Table of Poisson's ratio, effective electron mass and estimated Vickers hardness for crystals of space group P3m1 that contain phosphorus

Using the unnamed code at the PBEsol level, we calculated the Poisson's ratio, effective electron mass and estimated Vickers hardness of 8 crystals of space group P3m1 that contain phosphorus. The results are tabulated below.

```json
[
  {"crystal": "Al3As2P", "Poisson's ratio": 0.271, "electron mass (mₑ)": 0.32, "estimated Vickers hardness (GPa)": 6},
  {"crystal": "AlGa2In3P6", "Poisson's ratio": 0.280, "electron mass (mₑ)": 0.18, "estimated Vickers hardness (GPa)": 6},
  {"crystal": "Ga2AsP", "Poisson's ratio": 0.242, "electron mass (mₑ)": 0.15, "estimated Vickers hardness (GPa)": 7},
  {"crystal": "Al2InSbP2", "Poisson's ratio": 0.283, "electron mass (mₑ)": 0.11, "estimated Vickers hardness (GPa)": 5},
  {"crystal": "AlGa5As5P", "Poisson's ratio": 0.250, "electron mass (mₑ)": 0.09, "estimated Vickers hardness (GPa)": 7},
  {"crystal": "AlGa2As2P", "Poisson's ratio": 0.254, "electron mass (mₑ)": 0.08, "estimated Vickers hardness (GPa)": 7},
  {"crystal": "AlIn2AsP2", "Poisson's ratio": 0.287, "electron mass (mₑ)": 0.07, "estimated Vickers hardness (GPa)": 5},
  {"crystal": "Al2In4As5P", "Poisson's ratio": 0.291, "electron mass (mₑ)": 0.03, "estimated Vickers hardness (GPa)": 5}
]
```

The Poisson's ratio and the estimated Vickers hardness broadly move in opposite directions: crystals with a higher Poisson's ratio mostly show a lower estimated Vickers hardness. The Poisson's ratio ranges from 0.242 for Ga2AsP to 0.291 for Al2In4As5P. The mean Poisson's ratio is 0.285 among the 4 crystals that contain indium and 0.254 among the rest.